Calculations with PBE in VASP 6.6.1 gave mean nearest-neighbour distance, maximum atomic spin moment and band gap for 8 sheets that contain platinum. The results are listed below.

| crystal | mean nearest-neighbour distance (Å) | max. spin moment of an atom (μB) | band gap (eV) |
|---|---|---|---|
| MnPtS4 | 2.361 | 2.97 | 0.686 |
| MnPtSeS3 | 2.384 | 2.98 | 0.589 |
| MnPtSe2S2 | 2.416 | 3.02 | 0.426 |
| MnPtSe3S | 2.439 | 3.02 | 0.394 |
| MnPtSe4 | 2.497 | 3.07 | 0.269 |
| PtMoTe4 | 2.695 | 0.61 | 0.000 |
| V2PtSnSe4S4 | 2.467 | 1.12 | 0.000 |
| VPtSe2S2 | 2.442 | 1.19 | 0.000 |

Crystals with a larger band gap mostly have a smaller mean nearest-neighbour distance. MnPtSe4 does not follow this. Its band gap is larger than that of VPtSe2S2, 0.269 eV against 0.000 eV. Yet its mean nearest-neighbour distance is larger: 2.497 Å against 2.442 Å. The mean nearest-neighbour distance is largest for PtMoTe4 (2.695 Å) and smallest for MnPtS4 (2.361 Å).